The following table holds the density, bulk modulus and Young's modulus of 13 crystals of four elements. The values come from calculations in SevenNet with SevenNet-l3i5. The mean atomic mass is taken from the formula, not calculated.

```
crystal            mean atomic mass (u)  density (g/cm³)  bulk modulus (GPa)  Young's modulus (GPa)
SrCa3Al6O13 (R3m)                 25.12             2.68                87.5                     87
RbCOF3 (P2_1/c)                   28.41             2.82                12.6                     12
K6TaNbO16 (C2)                    31.85             3.29                31.1                     34
MgZn3Cu2O6 (R3)                   36.96             5.03               114.2                     59
Ti3CrC2N2 (Cmmm)                  30.95             5.35               259.8                    375
Ti2TaVSi8 (C222)                  46.03             5.50               157.5                    179
GaInFeO4 (R3m)                    43.48             5.84               132.7                    105
LaLuZr2O7 (Imma)                  55.30             6.62               160.2                    207
TiNiMo2Ge8 (Pm)                   73.29             7.43               114.9                     85
HfTi2CN2 (P3m1)                   52.37             8.20               261.4                    361
ZrTaNb2N4 (Pmm2)                  64.25             9.56               292.7                    374
Nb2WCN2 (P-6m2)                   68.28            10.18               256.1                    197
ZrTaW2Si4 (Pm)                    94.02            10.21               206.5                    170
```

- As a tendency, the crystals with the higher bulk moduli also have the higher Young's moduli.
- MgZn3Cu2O6 and SrCa3Al6O13 depart from this tendency. The bulk modulus of MgZn3Cu2O6 is higher (114.2 GPa against 87.5 GPa), but its Young's modulus is lower (59 GPa against 87 GPa).
- In the table, the Young's modulus of Ti3CrC2N2 (375 GPa) is the highest, and that of RbCOF3 (12 GPa) the lowest.
- A mean Young's modulus of 327 GPa is found for the 4 crystals that contain nitrogen, compared with 104 GPa for the rest.